### Computed change in volume per atom and distance to the site's neighbours for a set of mercury-doped crystals

This step of the workflow collects the change in volume per atom and distance to the site's neighbours of 13 mercury-doped crystals, each calculated with SevenNet-0 using SevenNet.

| crystal | crystal structure | defect | change in volume (%) | mean distance to neighbours (Å) |
|---|---|---|---|---|
| AlAgO2 | R-3m | Hg-doped, cell of 28 atoms | 5.538 | 2.28 |
| Al2Ga3In3N8 | Cm | Hg-doped, cell of 32 atoms | 3.579 | 2.27 |
| Al2O3 | R-3c | Hg-doped, cell of 70 atoms | 2.068 | 2.30 |
| BP | wurtzite | Hg-doped, cell of 72 atoms | 2.015 | 2.42 |
| GaIn2As2P | P3m1 | Hg-doped, cell of 24 atoms | 1.609 | 2.64 |
| TiNbAl12W2 | I4/mmm | Hg-doped, cell of 32 atoms | 1.457 | 2.88 |
| InN | zinc blende | Hg-doped, cell of 32 atoms | 1.360 | 2.32 |
| GaAlP2 | P3m1 | Hg-doped, cell of 36 atoms | 1.246 | 2.54 |
| SrCdPI | Pmm2 | Hg-doped, cell of 32 atoms | 1.094 | 2.42 |
| AlIn5N6 | Cm | Hg-doped, cell of 36 atoms | 0.921 | 2.32 |
| In | hcp | Hg-doped, cell of 36 atoms | -0.123 | 3.37 |
| Sc6InCd | P-6m2 | Hg-doped, cell of 48 atoms | -0.242 | 3.17 |
| PbTe | rock salt | Hg-doped, cell of 32 atoms | -0.832 | 3.25 |

Of the crystals in the table, Hg-doped In has the largest distance to the site's neighbours, at 3.37 Å, and Hg-doped Al2Ga3In3N8 has the smallest, at 2.27 Å. Across most of the table, the crystals with a larger change in volume per atom are the ones with a smaller distance to the site's neighbours.

Hg-doped AlIn5N6 and Hg-doped GaIn2As2P are one counterexample. The change in volume per atom of Hg-doped GaIn2As2P (1.609 %) is larger than that of Hg-doped AlIn5N6 (0.921 %), but the distance to the site's neighbours of Hg-doped GaIn2As2P (2.64 Å) is larger than that of Hg-doped AlIn5N6 (2.32 Å). The comparison of Hg-doped TiNbAl12W2 with Hg-doped SrCdPI gives a further exception. Although Hg-doped TiNbAl12W2 reaches a larger change in volume per atom of 1.457 %, compared with 1.094 % for Hg-doped SrCdPI, its distance to the site's neighbours (2.88 Å) is larger than that of Hg-doped SrCdPI (2.42 Å). Among the crystals, 3 contain nitrogen. Their mean distance to the site's neighbours is 2.30 Å, compared with 2.73 Å for the remaining ones.